Computed volume per atom and density for crystals of three elements

For 14 crystals of three elements, the table gives the volume per atom and density as obtained from vdW-DF-cx calculations carried out with SIESTA.

<table>
<tr><th>crystal</th><th>structure</th><th>volume per atom (Å³)</th><th>density (g/cm³)</th></tr>
<tr><td>Rb2TeBr6</td><td>Fm-3m</td><td>34.543</td><td>4.16</td></tr>
<tr><td>GaSnTe2</td><td>P4/mmm</td><td>29.369</td><td>6.27</td></tr>
<tr><td>In2AsP</td><td>P-4m2</td><td>27.653</td><td>5.04</td></tr>
<tr><td>Mg4Se3S</td><td>Pm</td><td>26.050</td><td>2.92</td></tr>
<tr><td>GaIn3Se6</td><td>R3</td><td>25.338</td><td>5.82</td></tr>
<tr><td>AgBiSe2</td><td>R-3m</td><td>24.605</td><td>8.01</td></tr>
<tr><td>Zn6Se5S</td><td>P3m1</td><td>22.830</td><td>4.97</td></tr>
<tr><td>InBrO</td><td>Pmmn</td><td>22.083</td><td>5.28</td></tr>
<tr><td>LiIn2Pt</td><td>Heusler</td><td>17.884</td><td>10.02</td></tr>
<tr><td>BaGa2H2</td><td>P-3m1</td><td>17.113</td><td>5.41</td></tr>
<tr><td>CdCoF4</td><td>Cmmm</td><td>13.560</td><td>5.05</td></tr>
<tr><td>SrNbO3</td><td>cubic perovskite</td><td>13.086</td><td>5.80</td></tr>
<tr><td>PHF2</td><td>P2_12_12_1</td><td>11.849</td><td>2.45</td></tr>
<tr><td>Hf3RuN4</td><td>R-3m</td><td>11.038</td><td>13.02</td></tr>
</table>

The density does not follow the volume per atom in any recognisable way here. The density of a crystal is its mean atomic mass divided by its volume per atom. With the mass in u and the volume in Å³, multiplying by 1.6605 gives the density in g/cm³. The volume per atom ranges from 11.038 Å³ for Hf3RuN4 to 34.543 Å³ for Rb2TeBr6.